### Density, minimum optical phonon frequency and formation energy for a set of crystals that contain niobium

The table below gives the density, minimum optical phonon frequency and formation energy of 9 crystals that contain niobium. All values were calculated with MACE-MPA-0 in MACE 0.3.16.

```
crystal             density (g/cm³)  min. optical phonon at Γ (cm⁻¹)  formation energy (eV/atom)
Ti3NbO8 (Pmm2)                 2.79                               28                      -3.052
NbAsO4 (P-4m2)                 5.58                             -159                      -1.873
LaNbSn2O6 (P4/mmm)             5.73                             -368                      -1.931
Sc2NbPbO6 (R32)                6.04                             -251                      -2.640
NbWMoSi6 (Imm2)                7.20                              130                      -0.443
Ti2Nb5 (C2/m)                  7.40                               63                       0.009
Nb2SeS (P-6m2)                 7.41                              122                      -0.781
TaNb3SiC3 (P3m1)               8.64                               52                      -0.578
NbAlRu2 (P4/mmm)               8.94                              152                      -0.569
```

On the whole, a higher density goes together with a higher minimum optical phonon frequency in this table. One exception is TaNb3SiC3. Its density is higher than that of NbWMoSi6 (8.64 g/cm³ against 7.20 g/cm³), and still its minimum optical phonon frequency, at 52 cm⁻¹, is lower than that of NbWMoSi6, at 130 cm⁻¹. The density ranges from 2.79 g/cm³ for Ti3NbO8 to 8.94 g/cm³ for NbAlRu2. If we separate the 4 crystals that contain oxygen from the rest, their mean density is 5.04 g/cm³, against 7.92 g/cm³ for the rest.

By convention, imaginary phonon frequencies are listed in the table as negative numbers. Any such entry indicates that the structure, as built here, is not stable.